# Crystals of space group C2/m that contain gallium: volume per atom, Debye temperature, shear modulus and formation energy

For 11 crystals of space group C2/m that contain gallium I calculated the volume per atom, Debye temperature, shear modulus and formation energy with MACE-MPA-0, using MACE, and collected the results in the table below.

| crystal | volume per atom (Å³) | elastic Debye temperature (K) | shear modulus (GPa) | formation energy (eV/atom) |
|---|---|---|---|---|
| La2AlGaO6 | 11.649 | 443.9 | 60.6 | -3.149 |
| Sc3Ga4InO12 | 11.522 | 564.6 | 76.3 | -2.595 |
| HfGa4O8 | 12.171 | 461.1 | 62.4 | -2.395 |
| Al2GaAg3O6 | 11.844 | 464.3 | 64.1 | -1.850 |
| GaBiO3 | 14.959 | 282.9 | 31.4 | -1.661 |
| Sc5GaN6 | 11.222 | 787.4 | 135.1 | -1.614 |
| GaInAu2O4 | 14.048 | 279.6 | 38.6 | -1.172 |
| SrLaGa8 | 21.281 | 228.6 | 22.2 | -0.475 |
| ScHf3Al2Ga2 | 18.518 | 331.9 | 61.2 | -0.403 |
| BaSrAl4Ga4 | 22.114 | 297.9 | 29.4 | -0.381 |
| ScGaIn4N6 | 12.261 | 486.2 | 84.8 | -0.123 |

- There is a general tendency for the shear modulus to be higher when the Debye temperature is higher, but it is a tendency, not a strict rule.
- Compare BaSrAl4Ga4 with GaInAu2O4. Although BaSrAl4Ga4 has the higher Debye temperature, 297.9 K against 279.6 K, its shear modulus of 29.4 GPa is lower than that of GaInAu2O4, 38.6 GPa.
- The highest shear modulus in the table belongs to Sc5GaN6 (135.1 GPa). The lowest belongs to SrLaGa8 (22.2 GPa).